Given below: maximum atomic spin moment and outward shift of the neighbours of 9 niobium vacancies. All values were calculated with PBEsol, using the unnamed code.

| crystal | crystal structure | defect | max. spin moment of an atom (μB) | mean outward shift of neighbours (Å) |
|---|---|---|---|---|
| LaYNb2O8 | C2 | Nb vacancy (site 2 of 2), cell of 23 atoms | 0.3 | −0.5 |
| Nb2O5 | – | Nb vacancy (5-fold site), sheet, cell of 27 atoms | 0.6 | 0.5 |
| NbAlCo2 | Heusler | Nb vacancy, cell of 31 atoms | 0.8 | 0.1 |
| Li2TaNbO6 | R3 | Nb vacancy, cell of 39 atoms | 0.8 | 0.3 |
| NbAlO4 | Pnc2 | Nb vacancy, cell of 47 atoms | 0.9 | 0.2 |
| Y2TaNbO8 | C2 | Nb vacancy, cell of 47 atoms | 1.1 | 0.2 |
| Nb2Co9W | R3m | Nb vacancy (site 2 of 2), cell of 35 atoms | 1.1 | −0.1 |
| Nb4VS8 | P6_3/mmc | Nb vacancy (site 2 of 2), cell of 25 atoms | 1.2 | 0.0 |
| NbVO4 | I4_1md | Nb vacancy, cell of 35 atoms | 1.2 | 0.1 |

Of all entries, the Nb vacancy in Nb2O5 has the largest outward shift of the neighbours and the Nb vacancy in LaYNb2O8 the smallest: 0.5 Å and −0.5 Å. Sorting by outward shift of the neighbours gives no clear order in the maximum atomic spin moment.